Effective hole mass and volume per atom for crystals that contain aluminium

For this exercise, 14 crystals that contain aluminium were calculated with PBE in VASP 6.6.1, and the table gives their effective hole mass and volume per atom.

```
crystal	structure	hole mass (mₑ)	volume per atom (Å³)
ScAl3N4	Cm	2.99	11.58
Al2In2SiO8	C2/m	2.93	11.28
CaAl2S4	spinel	1.82	21.29
YAl2Ga3N6	Cm	1.20	12.34
AlBBi2O6	P4/mmm	1.18	10.18
Zn6Al3GaO12	Pm	1.18	11.08
Al5InP6	Cm	0.41	21.68
Al2In3BN6	P3m1	0.34	12.54
Al10SbAsP8	Pm	0.32	21.94
Al12Sb2AsP9	Cm	0.30	22.46
AlGa2P3	C222	0.25	20.86
Al6GaAs6P	Imm2	0.25	23.17
Al4Sb2AsP	P1	0.22	25.95
Al2Ga2SbAs3	Fmm2	0.11	25.16
```

- Looking down the volume per atom column, the largest value belongs to Al4Sb2AsP (25.95 Å³) and the smallest to AlBBi2O6 (10.18 Å³).
- Here the volume per atom and the effective hole mass tend to move in opposite directions.
- Not every pair follows this. Although ScAl3N4 has a larger volume per atom than AlBBi2O6 (11.58 Å³ against 10.18 Å³), its effective hole mass is larger (2.99 mₑ against 1.18 mₑ).
- We see the same departure from the trend for CaAl2S4 and Zn6Al3GaO12. Although CaAl2S4 has a larger volume per atom than Zn6Al3GaO12 (21.29 Å³ versus 11.08 Å³), its effective hole mass (1.82 mₑ) is larger than that of Zn6Al3GaO12 (1.18 mₑ).